Defect formation energy and outward shift of the neighbours of point defects in crystals that contain chlorine

The table holds 12 point defects in crystals that contain chlorine. It lists their defect formation energy and outward shift of the neighbours. MACE 0.3.16 was used to compute these with MACE-MPA-0+D3(BJ).

```
crystal     crystal structure                                                                  defect  defect formation energy (eV)  mean outward shift of neighbours (Å)
ScAlCl6                    R3                                     Cl-on-Al antisite, cell of 32 atoms                           7.5                                  0.38
MgCl2               CdI2 type                                            Mg vacancy, cell of 26 atoms                           7.3                                  0.08
NaClO4                   Cmcm                                            Na vacancy, cell of 35 atoms                           4.8                                  0.04
CsK3Cl4                 Pm-3m                              Cl vacancy (next to 6 K), cell of 31 atoms                           4.4                                  0.14
KLaCl4                   R-3m                              Cl vacancy (4-fold site), cell of 23 atoms                           3.8                                  0.29
ZrNCl                    R-3m                                             N vacancy, cell of 23 atoms                           3.7                                  0.03
HfNCl                    Pmmn                                            Cl vacancy, cell of 23 atoms                           3.5                                  0.10
ScCl3                     R-3  Cl vacancy, +1.5% biaxial strain in the (0001) plane, cell of 31 atoms                           3.3                                  0.41
HfTiCl8                    P2                              Cl vacancy (site 3 of 4), cell of 29 atoms                           2.2                                  0.48
LiBiBr2Cl2               Cmmm                                     Br-on-Cl antisite, cell of 24 atoms                           0.3                                  0.11
LiCl                     Immm     Cl vacancy, −2% biaxial strain in the (110) plane, cell of 31 atoms                          -0.9                                  0.19
Cd2PCl                    R3m                                      Cl-on-P antisite, cell of 28 atoms                          -2.2                                  0.06
```

The outward shift of the neighbours and the defect formation energy seem unrelated in this set. The highest defect formation energy belongs to the Cl-on-Al antisite in ScAlCl6, with 7.5 eV. The lowest belongs to the Cl-on-P antisite in Cd2PCl, with -2.2 eV.

All defects here carry no charge. The energies refer to exchange of atoms with the pure elements.